For each of 9 indium vacancies, the table shows the maximum shift of a host atom and outward shift of the neighbours. These figures were computed with PET-MAD-S 1.6, using UPET.

```
crystal	crystal structure	defect	max. shift of a host atom (Å)	mean outward shift of neighbours (Å)
AlGaIn2As2P2	Cm	In vacancy (site 3 of 4), cell of 31 atoms	0.5	-0.326
Al3In2As4P	Imm2	In vacancy (next to 4 As), cell of 29 atoms	0.3	-0.234
AlInCu2Se4	I-4	In vacancy, cell of 31 atoms	0.2	-0.165
In4AsP3	P3m1	In vacancy (site 4 of 4), cell of 31 atoms	0.3	-0.154
In7Pt3	Im-3m	In vacancy (7-fold site), cell of 39 atoms	0.3	-0.069
Hf2InC	P6_3/mmc	In vacancy, cell of 31 atoms	0.0	-0.008
Li3In	I4/mmm	In vacancy, cell of 31 atoms	0.1	0.037
InTe	rock salt	In vacancy, cell of 31 atoms	0.1	0.060
In3AsP2	P-3m1	In vacancy (next to 3 As and 3 P), cell of 23 atoms	0.1	0.078
```

The In vacancy in In3AsP2 has the largest outward shift of the neighbours in the table, 0.078 Å. The smallest outward shift of the neighbours belongs to the In vacancy in AlGaIn2As2P2, at -0.326 Å. Where the outward shift of the neighbours is larger, the maximum shift of a host atom is mostly smaller. Not every crystal fits. The In vacancy in In7Pt3 has the larger outward shift of the neighbours (-0.069 Å, against -0.165 Å for the In vacancy in AlInCu2Se4) but the larger maximum shift of a host atom (0.3 Å, against 0.2 Å). Crystals that contain aluminium, 3 in all, average -0.242 Å in outward shift of the neighbours, against -0.009 Å for the rest.